The table lists the net spin moments per atom of 12 crystals that contain selenium, calculated with LDA in SIESTA 5.4.2. The geometries used here came from an earlier relaxation with PBEsol. The mean atomic mass came from the formula, not from the calculations.

| crystal | structure | mean atomic mass (u) | net moment per atom (μB) |
|---|---|---|---|
| VSe | rock salt | 65.0 | 1.35 |
| Co3Se4 | C2/m | 70.4 | 0.03 |
| MnSe2 | Pa-3 | 71.0 | 0.34 |
| TaMnSe2O2 | Cmmm | 71.0 | 0.00 |
| TaFeSe2O2 | Cmmm | 71.1 | 0.00 |
| MnGaSe2Br | P2/m | 72.5 | 0.94 |
| V3MoSe8 | C2/m | 73.4 | 0.28 |
| ZrVSe4 | Pc | 76.3 | 0.17 |
| MnCu2SnSe4 | I-42m | 77.1 | 0.58 |
| TaVSe5 | Pmc2_1 | 89.5 | 0.11 |
| HfVSe4 | Pc | 90.9 | 0.17 |
| VWSe4 | Cmmm | 91.8 | 0.05 |

A close match in mean atomic mass between MnGaSe2Br and V3MoSe8, 72.5 u and 73.4 u, did not carry over to the net spin moment per atom, which was 0.94 μB and 0.28 μB. No clear relation between mean atomic mass and net spin moment per atom showed up in this table.